# Crystals that contain titanium, computed mean nearest-neighbour distance and density

For 16 crystals that contain titanium, mean nearest-neighbour distance and density were calculated with PET-OMat-S, using UPET. The results are tabulated below. Mean atomic mass is not a calculated result. It follows from the formula.

| crystal | structure | mean nearest-neighbour distance (Å) | density (g/cm³) | mean atomic mass (u) |
|---|---|---|---|---|
| TiAl4C4 | P-3m1 | 2.016 | 3.33 | 23 |
| Ti3NbO8 | P2/m | 1.987 | 4.55 | 30 |
| TiNbV2O8 | Cmm2 | 1.948 | 4.63 | 31 |
| Ti4VN5 | R-3m | 2.108 | 5.50 | 31 |
| Ti2SiC | P6_3/mmc | 2.264 | 4.35 | 34 |
| SrCaZrTiO6 | F-43m | 2.150 | 4.59 | 36 |
| YTiO3 | P3m1 | 2.126 | 5.08 | 37 |
| HfTiV2O8 | Cm | 1.895 | 5.12 | 38 |
| HfTi5N6 | C2/m | 2.110 | 6.93 | 42 |
| Zr2HfTiO8 | Pmm2 | 2.030 | 6.67 | 45 |
| MgTiPtO4 | Imma | 2.010 | 6.41 | 47 |
| ZrTi3Si3Ge | Pm | 2.539 | 5.08 | 49 |
| Ti3Nb3SiGe2 | P-62m | 2.613 | 6.70 | 66 |
| TiAl2Co2W | Pm | 2.478 | 8.32 | 67 |
| Ti3Te4 | C2/m | 2.761 | 6.35 | 93 |
| Ti3Ru7W3 | R3m | 2.595 | 11.76 | 108 |

As a rule, the mean atomic mass is higher in crystals whose mean nearest-neighbour distance is larger. Compare Ti2SiC and MgTiPtO4: mean nearest-neighbour distance is 2.264 Å and 2.010 Å, mean atomic mass is 34 u and 47 u. So Ti2SiC has the larger mean nearest-neighbour distance but the lower mean atomic mass. Similar mean nearest-neighbour distance does not mean similar mean atomic mass. Ti3Nb3SiGe2: 2.613 Å, 66 u. Ti3Ru7W3: 2.595 Å, 108 u.